The table lists the bulk modulus, elastic constant C11 and elastic constant C44 of 7 crystals that contain bromine, calculated with r2SCAN+D3(BJ) in GPAW.

<table>
<tr><th>crystal</th><th>structure</th><th>bulk modulus (GPa)</th><th>C11 (GPa)</th><th>C44 (GPa)</th></tr>
<tr><td>Ca2H2BrCl</td><td>P4mm</td><td>39.8</td><td>100</td><td>32.8</td></tr>
<tr><td>Li3BrCl2</td><td>I4/mmm</td><td>34.9</td><td>68</td><td>25.3</td></tr>
<tr><td>HgBr</td><td>I4/mmm</td><td>23.6</td><td>21</td><td>8.7</td></tr>
<tr><td>CsPbBr3</td><td>cubic perovskite</td><td>22.2</td><td>53</td><td>4.9</td></tr>
<tr><td>AuBr</td><td>P4_2/ncm</td><td>19.7</td><td>30</td><td>8.9</td></tr>
<tr><td>PBr3</td><td>P6_3</td><td>7.4</td><td>13</td><td>4.5</td></tr>
<tr><td>SnBr4</td><td>P-43m</td><td>6.0</td><td>10</td><td>4.8</td></tr>
</table>

Ca2H2BrCl has the highest elastic constant C11, 100 GPa, while SnBr4 has the lowest, 10 GPa. Where the bulk modulus is higher, the elastic constant C11 is usually higher too. HgBr and CsPbBr3 run against this tendency: HgBr has the higher bulk modulus (23.6 GPa against 22.2 GPa), yet its elastic constant C11 is lower, 21 GPa against 53 GPa.